### Computed ionisation energy and band gap of films that contain gallium

Here you will find calculated values of the ionisation energy and band gap for 11 films that contain gallium. The calculations were done with LDA in GPAW 26.7.0.

\begin{tabular}{lrrrr}
\hline
crystal & crystal structure & film & ionisation energy (eV) & band gap (eV) \\
\hline
RbGaF4(100) & – & 7 Å, F at the surface & 9.0 & 5.0 \\
AlGaO3(100) & C2/m & 11.5 Å & 7.2 & 3.2 \\
Ga2S3(100) & Imm2 & 5.4 Å & 6.3 & 2.0 \\
Al2GaP3(010) & Imm2 & 5.8 Å & 5.7 & 0.5 \\
GaAl3As4(010) & Cm & 8.0 Å & 5.6 & 1.6 \\
Al3GaSbAs3(010) & Cm & 4.1 Å & 5.6 & 1.6 \\
GaAlAs2(010) & Cm & 6.0 Å & 5.6 & 0.8 \\
AlGaSbAs(11-20) & P3m1 & 4.1 Å & 5.6 & 1.6 \\
GaP(110) & zinc blende & 11.5 Å & 5.5 & 1.0 \\
GaInTe2(11-20) & R-3m & 4.2 Å & 5.4 & 0.4 \\
GaAs(10-10) & wurtzite & 10.3 Å & 5.1 & 1.0 \\
\hline
\end{tabular}

As a general tendency, the band gap is larger where the ionisation energy is higher. Compare Al2GaP3(010) with GaAl3As4(010). Although Al2GaP3(010) has the higher ionisation energy (5.7 eV, against 5.6 eV for GaAl3As4(010)), its band gap of 0.5 eV is smaller than the 1.6 eV of GaAl3As4(010).